Films with (001) faces: density of states near the Fermi level, surface energy and work function

Using PBE in CP2K 2026.2, we obtain the density of states near the Fermi level, surface energy and work function of 8 films with (001) faces. The table below lists the results.

| crystal | crystal structure | film | DOS within 0.2 eV of the Fermi level (states/eV per atom) | surface energy (J/m²) | work function (eV) |
|---|---|---|---|---|---|
| Sr2VO4(001) | I4/mmm | 12.8 Å | 0.371 | 0.6 | 1.921 |
| HfN(001) | rock salt | 15.9 Å | 0.309 | 1.6 | 2.227 |
| BaPtAs(001) | P2_13 | 6.8 Å | 0.319 | 0.6 | 3.292 |
| AlNi(001) | Pmmn | 15.3 Å | 0.592 | 1.2 | 4.091 |
| Ta3SiGe5(001) | C2 | 13.5 Å | 0.538 | 1.7 | 4.462 |
| ZrSi2(001) | Cmcm | 7.4 Å | 0.406 | 1.5 | 4.483 |
| Co2MoB4(001) | Immm | 12.4 Å | 0.418 | 2.5 | 4.946 |
| RhO2(001) | rutile | 4.7 Å | 1.092 | 2.1 | 5.460 |

On the whole, the work function rises with the surface energy, with some exceptions. The tendency does not hold for HfN(001) and AlNi(001). With 1.6 J/m² against 1.2 J/m², HfN(001) has the higher surface energy, yet its work function is smaller: 2.227 eV against 4.091 eV.